# Surface energy and work function in a set of films that contain calcium

The table below lists the surface energy and work function of 13 films that contain calcium, all calculated with PBEsol in GPAW.

| crystal | crystal structure | film | surface energy (J/m²) | work function (eV) |
|---|---|---|---|---|
| BaCa(110) | CsCl type | 13.1 Å | 0.408 | 2.472 |
| Ca4Sb2Se(11-20) | P-6m2 | 9.9 Å | 0.461 | 2.253 |
| Ba2Ca5(100) | C2/m | 6.6 Å | 0.489 | 2.730 |
| Ca2P(10-11) | R-3m | 14.2 Å | 0.573 | 2.614 |
| Ca2GaAg(010) | Amm2 | 6.1 Å | 0.760 | 3.219 |
| BaCaSi4(110) | C222_1 | 13.0 Å | 0.765 | 2.762 |
| CaGe2(11-20) | P6_3mc | 4.0 Å | 0.819 | 3.358 |
| CaIn2(11-20) | P6_3/mmc | 7.3 Å | 0.832 | 3.819 |
| CaHfZnIr(110) | F-43m | 9.4 Å | 0.909 | 3.170 |
| CaPd2Si2(100) | I4/mmm | 4.2 Å | 1.314 | 4.097 |
| CaMnSi(100) | P4/nmm | 3.9 Å | 1.366 | 2.759 |
| CaMn2P2(11-20) | P-3m1 | 7.5 Å | 1.405 | 3.723 |
| CaNi2Si2(100) | I4/mmm | 5.9 Å | 1.554 | 3.920 |

- CaPd2Si2(100) has the largest work function here, 4.097 eV, while Ca4Sb2Se(11-20) has the smallest work function, 2.253 eV.
- As a rule of thumb for this table, the surface energy is higher in crystals whose work function is larger.
- Not every pair fits. CaGe2(11-20) has a work function of 3.358 eV and CaMnSi(100) one of 2.759 eV, so the work function of CaGe2(11-20) is larger, but the surface energy of CaGe2(11-20) is lower: 0.819 J/m², compared with 1.366 J/m² for CaMnSi(100).
- A similar work function does not mean a similar surface energy: Ba2Ca5(100) has 2.730 eV and CaMnSi(100) has 2.759 eV, but their surface energies are 0.489 J/m² and 1.366 J/m².
- If we split the table, the 3 crystals that contain barium come to a mean work function of 2.655 eV, compared with 3.293 eV for the others.